## Net spin moments per atom results for crystals that contain molybdenum

The table below lists the net spin moments per atom of 9 crystals that contain molybdenum, calculated with HSEsol in VASP. Before these calculations, all structures were relaxed with PBEsol. No calculation was needed for the mean atomic mass, which followed from the formula.

| crystal | structure | mean atomic mass (u) | net moment per atom (μB) |
|---|---|---|---|
| AlMo4S8 | F-43m | 51.3 | 0.08 |
| InMo4Se8 | F-43m | 87.0 | 0.08 |
| BaMoP2O8 | C2/m | 35.3 | 0.17 |
| HfTi2MoO8 | Cmm2 | 41.5 | 0.17 |
| Sr2NiMoO6 | Fm-3m | 42.6 | 0.20 |
| Rb4MoS4 | P-43m | 62.9 | 0.22 |
| K2MoCl6 | Fm-3m | 43.0 | 0.22 |
| V3MoSe8 | C2/m | 73.4 | 0.38 |
| MnMoB2O6 | R-3 | 26.9 | 0.50 |

No clear relation between the net spin moment per atom and the mean atomic mass was found in this table.